**Computed densities of states near the Fermi level for crystals that contain germanium**

Using LDA as implemented in FLEUR MaX-R8.1, we computed the densities of states near the Fermi level of 11 crystals that contain germanium. The table below summarizes these values. Before these calculations, the structures had been relaxed with rev-vdW-DF2. The mean atomic mass in the table is not a calculated result, but follows directly from the chemical formula.

```
crystal,mean atomic mass (u),DOS within 0.2 eV of the Fermi level (states/eV per atom)
Mg2CuGeO4 (Cm),31,0.32
Ga2Ge2S5 (P-3m1),49,0.11
Ge2Sb2O5 (P-3m1),52,0.10
GeS (P6_3mc),52,0.08
TaSi3Ge2C2 (P3m1),54,0.22
Si2Ge2SnC (P3m1),55,0.27
V2Ge2SnC (P3m1),63,0.76
ScInGe2Te5 (P3m1),105,0.44
InGe2SbTe5 (P3m1),113,0.34
HgGe2SnTe5 (P3m1),123,0.58
GePb (R-3m),140,0.46
```

There is a broad tendency for the density of states near the Fermi level to be higher in crystals whose mean atomic mass is higher. An exception is Ge2Sb2O5: its mean atomic mass is higher than that of Mg2CuGeO4 (52 u against 31 u), yet its density of states near the Fermi level is lower (0.10 states/eV per atom against 0.32 states/eV per atom). Of the entries, 3 crystals contain tin, and their mean density of states near the Fermi level is 0.54 states/eV per atom, whereas the remaining crystals average 0.26 states/eV per atom.